**Mean nearest-neighbour distance and work function calculated for films that contain tungsten**

This memo collects calculated mean nearest-neighbour distance and work function for 15 films that contain tungsten. The calculations were run with PBEsol in the unnamed code.

```
crystal,crystal structure,film,mean nearest-neighbour distance (Å),work function (eV)
WMoC(001),P2_12_12,18.1 Å,2.08,4.416
W2SiGe(11-20),P-6m2,9.4 Å,2.50,4.605
W2B(101),I4/mcm,7.2 Å,2.28,4.387
NbW5Mo3(100),–,"10 Å, Mo at the surface",2.64,4.064
WMo(010),Pmm2,11.1 Å,2.66,4.717
AlWO4(001),P2_1/c,10.0 Å,1.86,4.161
TaWSi2As2(010),–,"8 Å, As at the surface",2.61,4.753
TiWC2(11-20),P-6m2,7.2 Å,2.01,4.325
NbWSi2C4(11-20),P3m1,7.8 Å,1.90,4.308
TiAl2Ag4W(110),–,"8 Å, W at the surface",2.66,4.535
TaWMoP3(010),Amm2,9.7 Å,2.44,4.515
NbWO4(100),Cmmm,7.0 Å,1.93,5.240
Ir3W(10-11),P6_3/mmc,9.7 Å,2.62,5.023
RuW(11-20),R-3m,6.9 Å,2.60,4.342
Ta4W(100),–,"7 Å, Ta at the surface",2.70,4.086
```

No consistent pattern links the work function to the mean nearest-neighbour distance here.